## Calculated values of net spin moments per atom for crystals of space group Cmmm that contain oxygen

The table lists 9 crystals of space group Cmmm that contain oxygen together with their net spin moments per atom, calculated with LDA in FLEUR MaX-R8.1. All calculations use structures relaxed beforehand with PBE. The mean atomic mass given in the table is not a result of the calculations but follows directly from the chemical formula.

```
crystal,mean atomic mass (u),net moment per atom (μB)
VMnO4,28.3,0.51
TaV2MoO8,42.2,0.34
TaVO4,49.3,0.32
HfV2MoO8,42.0,0.29
NbV2MoO8,34.9,0.26
NbRuO4,43.0,0.12
MoGeO4,38.8,0.00
MoSiO4,31.3,0.00
MoSnO4,46.4,0.00
```

Within this table, the mean atomic mass and the net spin moment per atom show no clear relation. For TaV2MoO8 and NbRuO4, nearly equal values of mean atomic mass (42.2 u, 43.0 u) are accompanied by clearly different values of net spin moment per atom (0.34 μB, 0.12 μB). A mean net spin moment per atom of 0.34 μB is found for the 5 crystals that contain vanadium, and one of 0.03 μB for the rest.